**Crystals of space group Pm that contain oxygen: formation energy, density and mean nearest-neighbour distance**

The table lists the formation energy, density and mean nearest-neighbour distance of 6 crystals of space group Pm that contain oxygen, calculated with MACE-MPA-0 in MACE. The mean atomic mass is not a result of the calculations. It follows from the formula.

| crystal | mean atomic mass (u) | formation energy (eV/atom) | density (g/cm³) | mean nearest-neighbour distance (Å) |
|---|---|---|---|---|
| MgZn3Sn2O8 | 41.8 | -1.8237 | 5.8 | 1.98 |
| BaCdSeO | 86.2 | -1.5824 | 5.6 | 2.45 |
| Li4Hg2SiGeO8 | 41.1 | -1.9007 | 5.6 | 1.86 |
| Ba2ZnCdSe2O2 | 80.3 | -1.6376 | 5.5 | 2.37 |
| Li4Cd2SiGeO8 | 30.1 | -2.1140 | 4.2 | 1.85 |
| Li4Zn2SiGeO8 | 24.2 | -2.2164 | 3.6 | 1.82 |

The ranking by formation energy and the ranking by mean nearest-neighbour distance are identical, without exception. BaCdSeO marks the upper end of the mean nearest-neighbour distance range with 2.45 Å, and Li4Zn2SiGeO8 the lower end with 1.82 Å. In the series Li4Zn2SiGeO8 1.82 Å, Li4Cd2SiGeO8 1.85 Å, Li4Hg2SiGeO8 1.86 Å, one element moves down its group, and the mean nearest-neighbour distance rises at each step.